Outward shift of the neighbours and maximum atomic spin moment of point defects in crystals that contain tellurium

We calculate the outward shift of the neighbours and maximum atomic spin moment of 7 point defects in crystals that contain tellurium with rev-vdW-DF2, using VASP, and collect the results in the table below.

```
crystal    crystal structure                                                                              defect  mean outward shift of neighbours (Å)  max. spin moment of an atom (μB)
WMoTe2Se2               P3m1                                   Mo-on-Te antisite (next to 3 W), cell of 24 atoms                                 −0.14                              1.16
MoTeS                  P-3m1         Mo-on-Te antisite, +3% biaxial strain in the (0001) plane, cell of 24 atoms                                 −0.08                              1.31
MnBi2Te4                R-3m  Te vacancy (3-fold site), +3% biaxial strain in the (0001) plane, cell of 27 atoms                                 −0.20                              4.20
CrTe2                  P-3m1                                                        Te vacancy, cell of 26 atoms                                  0.18                              2.84
TiMoTe3Se               P3m1                                                 Mo-on-Ti antisite, cell of 24 atoms                                 −0.01                              0.82
Mo2Te2SeS               P3m1                                   Mo-on-Te antisite (site 1 of 2), cell of 24 atoms                                 −0.08                              1.36
VMoTe4                 P-6m2                                   V-on-Te antisite (next to 3 Mo), cell of 24 atoms                                 −0.11                              0.80
```

The largest maximum atomic spin moment belongs to the Te vacancy in MnBi2Te4, with 4.20 μB. At the other end, the maximum atomic spin moment of the V-on-Te antisite in VMoTe4 is smallest, with 0.80 μB. Across the table, the maximum atomic spin moment does not follow the outward shift of the neighbours in any clear way. Crystals that contain selenium, 3 in number, reach a mean maximum atomic spin moment of 1.11 μB, while the others reach 2.29 μB.